# Calculated mean nearest-neighbour distance and surface energy of films with (10-10) faces

For each of 13 films with (10-10) faces, the table lists the mean nearest-neighbour distance and surface energy. These are computed values, obtained with SevenNet-l3i5 as implemented in SevenNet 0.13.0.

| crystal | crystal structure | film | mean nearest-neighbour distance (Å) | surface energy (J/m²) |
|---|---|---|---|---|
| Ti3CN2(10-10) | P-3m1 | 5.2 Å | 1.94 | 2.78 |
| HfTi2CN2(10-10) | P-3m1 | 8.0 Å | 2.03 | 2.50 |
| CoNi(10-10) | R-3m | 4.9 Å | 2.38 | 2.44 |
| Co(10-10) | hcp | 8.6 Å | 2.43 | 2.05 |
| CoCu(10-10) | P-3m1 | 8.6 Å | 2.45 | 1.88 |
| CrMo3N4(10-10) | P-3m1 | 12.2 Å | 2.10 | 1.82 |
| FeSi(10-10) | NiAs type | 4.8 Å | 2.25 | 1.81 |
| NbSiC2(10-10) | P6_3mc | 5.5 Å | 1.92 | 1.76 |
| Cu(10-10) | hcp | 8.7 Å | 2.52 | 1.45 |
| AuPdSn2(10-10) | P-3m1 | 14.7 Å | 2.76 | 0.48 |
| GaAs(10-10) | wurtzite | 13.9 Å | 2.45 | 0.47 |
| InSb(10-10) | wurtzite | 8.1 Å | 2.85 | 0.26 |
| Sr(10-10) | hcp | 7.2 Å | 4.22 | 0.10 |

In most cases, the crystals with a larger mean nearest-neighbour distance are those with a lower surface energy. One exception is CoNi(10-10). Its mean nearest-neighbour distance is larger than that of NbSiC2(10-10) (2.38 Å against 1.92 Å), and still its surface energy, at 2.44 J/m², is higher than that of NbSiC2(10-10), at 1.76 J/m². Of the crystals in the table, Sr(10-10) has the largest mean nearest-neighbour distance (4.22 Å) and NbSiC2(10-10) the smallest (1.92 Å).